## Screening of point defects in crystals that contain tin by change in volume per atom, distance to the site's neighbours and maximum gap near the Fermi level

Using VASP with rev-vdW-DF2, we computed the change in volume per atom, distance to the site's neighbours and maximum gap near the Fermi level for a set of 9 point defects in crystals that contain tin, listed in the table that follows.

\begin{tabular}{lrrrrr}
\hline
crystal & crystal structure & defect & change in volume (\%) & mean distance to neighbours (Å) & max. gap near the Fermi level (eV) \\
\hline
SnF4 & I4/mmm & 5\% O, +0.8\% biaxial strain in the (001) plane & 0.5 & 1.9698 & 1.5 \\
GeSnS2 & Pmn2\_1 & 12.5\% Bi & -0.6 & 2.7193 & 0.4 \\
SnPS3 & R-3 & Tl-doped, cell of 30 atoms & -0.2 & 3.2320 & 1.2 \\
SnS & Pnma & 12.5\% In & -1.3 & 2.7169 & 0.2 \\
SnSb2Te2Se2 & R3m & As-doped, cell of 28 atoms & -2.3 & 2.7967 & 0.3 \\
Sn2SeS3 & Cm & 16.7\% Cl & 2.5 & 2.8023 & 0.5 \\
Sn2H2S & C2/m & F-doped, cell of 30 atoms & -2.0 & 3.0227 & 0.4 \\
SnSe & Pnma & 6.25\% Al & -1.1 & 2.4436 & 0.4 \\
Cu2ZnSnS4 & I-4 & 25\% I & 14.6 & 2.9083 & 0.6 \\
\hline
\end{tabular}

Among these crystals, SnF4 with 5% O has the largest maximum gap near the Fermi level, at 1.5 eV, while SnS with 12.5% In has the smallest maximum gap near the Fermi level, at 0.2 eV. The change in volume per atom and the maximum gap near the Fermi level follow each other fairly well. A larger change in volume per atom usually means a larger maximum gap near the Fermi level. Compare Sn2SeS3 with 16.7% Cl with Tl-doped SnPS3: the change in volume per atom is larger for Sn2SeS3 with 16.7% Cl (2.5 % against −0.2 %), while the maximum gap near the Fermi level is smaller (0.5 eV against 1.2 eV).